### Crystals that contain nitrogen: calculated Poisson's ratio, mean nearest-neighbour distance and bulk modulus

Calculations with r2SCAN, run in the unnamed plane-wave code, gave the Poisson's ratio, mean nearest-neighbour distance and bulk modulus of 13 crystals that contain nitrogen, which are listed in the table.

| crystal | structure | Poisson's ratio | mean nearest-neighbour distance (Å) | bulk modulus (GPa) |
|---|---|---|---|---|
| Zr4CN3 | Pm-3m | 0.23 | 2.3085 | 256 |
| NbW2CN2 | P-6m2 | 0.23 | 2.1928 | 380 |
| ScAlN2 | P-4m2 | 0.33 | 1.9687 | 174 |
| Al2InN3 | Cmc2_1 | 0.27 | 1.9346 | 186 |
| Hf3Ta5N8 | Amm2 | 0.25 | 2.2141 | 323 |
| TaSN | P4/nmm | 0.34 | 2.2793 | 222 |
| Cr2N | P-31m | 0.29 | 1.9070 | 311 |
| Al2InN3 | P-3m1 | 0.23 | 2.0962 | 239 |
| Ti3NbN4 | Cmmm | 0.24 | 2.1198 | 303 |
| ScN | P6_3/mmc | 0.31 | 2.1435 | 172 |
| B6PN5 | Cm | 0.14 | 1.5982 | 317 |
| HfNbN2 | P-6m2 | 0.26 | 2.2263 | 300 |
| NbMo3N4 | P-6m2 | 0.24 | 2.1695 | 358 |

- No clear connection between the bulk modulus and the mean nearest-neighbour distance was found in this set.
- In this set, the mean nearest-neighbour distance was largest for Zr4CN3, with 2.3085 Å, and smallest for B6PN5, with 1.5982 Å.
- Hf3Ta5N8 and B6PN5 had nearly the same bulk modulus (323 GPa and 317 GPa) but a clearly different mean nearest-neighbour distance: 2.2141 Å against 1.5982 Å.